Calculated density and formation energy for a set of crystals of space group R3m that contain phosphorus

The following table presents the density and formation energy of 18 crystals of space group R3m that contain phosphorus, as calculated with PBEsol using VASP. The column for mean atomic mass is derived from the composition of each crystal rather than from the calculations.

| crystal | density (g/cm³) | formation energy (eV/atom) | mean atomic mass (u) |
|---|---|---|---|
| CaPCN | 2.1 | -0.413 | 24.27 |
| Al7P3N4 | 2.8 | -0.781 | 24.13 |
| MgSiAsP | 3.0 | -0.104 | 39.57 |
| ScB4P5 | 3.1 | -0.350 | 24.31 |
| B5P2N3 | 3.3 | -0.523 | 15.80 |
| Al4GaAs4P | 3.8 | -0.424 | 50.83 |
| AlGa3SbP5 | 3.9 | -0.210 | 51.28 |
| Al2Ga3Sb2P3 | 4.2 | -0.240 | 59.96 |
| InBP2 | 4.4 | 0.145 | 46.89 |
| Al2Ga5As5P2 | 4.5 | -0.366 | 59.94 |
| B7Sb3P4 | 4.7 | 0.072 | 40.35 |
| SbAs4P3 | 5.1 | 0.092 | 64.30 |
| Ga7SbAs5P | 5.2 | -0.274 | 72.53 |
| In7Sb3P4 | 5.3 | -0.092 | 92.35 |
| Mg2Pb2As3P | 5.3 | -0.070 | 89.84 |
| Ga4InSb4P | 5.4 | -0.089 | 91.17 |
| GaTlP2 | 6.0 | -0.042 | 84.01 |
| In2BiP | 6.2 | 0.015 | 117.40 |

The table shows a tendency for the density to increase along with the formation energy, such that crystals with a higher formation energy mostly have a higher density. InBP2 and Ga4InSb4P do not follow the tendency. The formation energy is 0.145 eV/atom for InBP2 and -0.089 eV/atom for Ga4InSb4P, so higher for InBP2, while the density of InBP2 (4.4 g/cm³) is lower than that of Ga4InSb4P (5.4 g/cm³). In the comparison of MgSiAsP with Al2Ga5As5P2, the expected relation is again not observed: MgSiAsP shows the higher formation energy (-0.104 eV/atom versus -0.366 eV/atom), and yet its density of 3.0 g/cm³ is lower than the value of 4.5 g/cm³ for Al2Ga5As5P2. Of all the entries, InBP2 shows the highest formation energy (0.145 eV/atom), while Al7P3N4 shows the lowest formation energy (-0.781 eV/atom). Among the crystals in the table, 3 contain nitrogen. Their mean formation energy is -0.572 eV/atom, compared with -0.129 eV/atom for the remainder.